We calculated the density, lattice parameter a and minimum direct gap of 15 crystals of space group P-4m2 with WC, using GPAW, and the results are given below. The mean atomic mass was derived from the formula rather than computed.

<table>
<tr><th>crystal</th><th>density (g/cm³)</th><th>mean atomic mass (u)</th><th>a (Å)</th><th>minimum direct gap (eV)</th></tr>
<tr><td>Al3GaSb2As2</td><td>4.4</td><td>68</td><td>4.1894</td><td>0.767</td></tr>
<tr><td>AlInAs2</td><td>4.8</td><td>73</td><td>4.1567</td><td>0.625</td></tr>
<tr><td>GaAlAs2</td><td>4.5</td><td>62</td><td>4.0267</td><td>0.962</td></tr>
<tr><td>Mg2SeS</td><td>2.7</td><td>40</td><td>4.0991</td><td>2.687</td></tr>
<tr><td>AlIn3P4</td><td>4.3</td><td>62</td><td>4.0797</td><td>1.056</td></tr>
<tr><td>GaAlN2</td><td>4.6</td><td>31</td><td>3.1653</td><td>2.674</td></tr>
<tr><td>Si7Ge</td><td>2.7</td><td>34</td><td>3.8655</td><td>0.565</td></tr>
<tr><td>Sc3AgAs2Se2</td><td>4.2</td><td>69</td><td>4.3082</td><td>1.347</td></tr>
<tr><td>InAlSb2</td><td>5.1</td><td>96</td><td>4.4723</td><td>0.528</td></tr>
<tr><td>Cd2SeS</td><td>5.3</td><td>84</td><td>4.2055</td><td>0.658</td></tr>
<tr><td>ZnBeTe2</td><td>5.5</td><td>82</td><td>4.1152</td><td>1.963</td></tr>
<tr><td>ScAl2Ga3N6</td><td>4.6</td><td>33</td><td>3.2176</td><td>2.412</td></tr>
<tr><td>Al2Ga3InN6</td><td>5.4</td><td>38</td><td>3.2289</td><td>1.423</td></tr>
<tr><td>Zr3HfO8</td><td>7.3</td><td>48</td><td>3.5754</td><td>4.115</td></tr>
<tr><td>LuTaO4</td><td>10.5</td><td>70</td><td>3.5388</td><td>2.658</td></tr>
</table>

As a tendency, crystals with a higher mean atomic mass also showed a larger lattice parameter a. One exception was LuTaO4: its mean atomic mass was higher than that of Mg2SeS (70 u against 40 u), yet its lattice parameter a was smaller (3.5388 Å against 4.0991 Å).